Calculations with PBE in GPAW 26.7.0 gave the effective hole mass and band gap of 12 crystals that contain iodine, which are collected in the table below.

| crystal | hole mass (mₑ) | band gap (eV) |
|---|---|---|
| Mn2BiI (P-6m2) | 0.381 | 0.41 |
| CuAgHgI4 (P222) | 0.584 | 0.65 |
| Rb2CdSnI6 (P4/m) | 0.318 | 0.96 |
| InI (CsCl type) | 0.264 | 0.98 |
| NaAlAsI (Fmmm) | 1.088 | 1.13 |
| LiAg3I4 (C2/m) | 0.539 | 1.18 |
| Li2HgI4 (P-42m) | 0.749 | 1.69 |
| Cs3BiSbI9 (P3m1) | 1.254 | 1.79 |
| NaAg3I4 (P-43m) | 0.594 | 1.81 |
| CsGeI2Cl (Pmmm) | 0.405 | 1.83 |
| Na3IO (Pm-3m) | 1.278 | 2.01 |
| AlInI6O18 (P3) | 2.774 | 3.30 |

The table showed a tendency for the effective hole mass to be larger in crystals where the band gap was larger. Compared with NaAlAsI, CsGeI2Cl had a larger band gap, 1.83 eV against 1.13 eV, and yet a smaller effective hole mass, 0.405 mₑ against 1.088 mₑ, contrary to the tendency. No crystal in the table exceeded AlInI6O18 in band gap (3.30 eV), and none fell below Mn2BiI (0.41 eV).